Band gaps across a set of crystals that contain phosphorus

We take 14 crystals that contain phosphorus and compare their band gaps, calculated with AM05 using SIESTA. The atoms sit where a prior PBEsol relaxation put them. Mean atomic mass is read off the composition, so it is not a result of the runs.

```
crystal      structure  band gap (eV)  mean atomic mass (u)
Nb2MnCrP2       Pmn2_1           0.00                    59
Fe2PI             R-3m           0.00                    67
Mn4Cu4As3P        Amm2           0.00                    61
FeP               Pnma           0.00                    43
Mn2AsP          Pmc2_1           0.00                    54
AlInSbP            R3m           0.00                    74
NiSi3P4          I-42m           0.28                    33
Al2In2Sb3P        Pmm2           0.49                    85
BP            wurtzite           0.92                    21
SiGeP2O             Cc           1.06                    36
Ga2AsP              Cm           1.08                    61
AlInP2             R3m           1.35                    51
Ba10P5Br4Cl       R-3m           1.43                    94
AlP           wurtzite           1.88                    29
```

Knowing the mean atomic mass here tells you little about the band gap. The 3 crystals that contain manganese have a mean band gap of 0.00 eV. For the others it is 0.77 eV.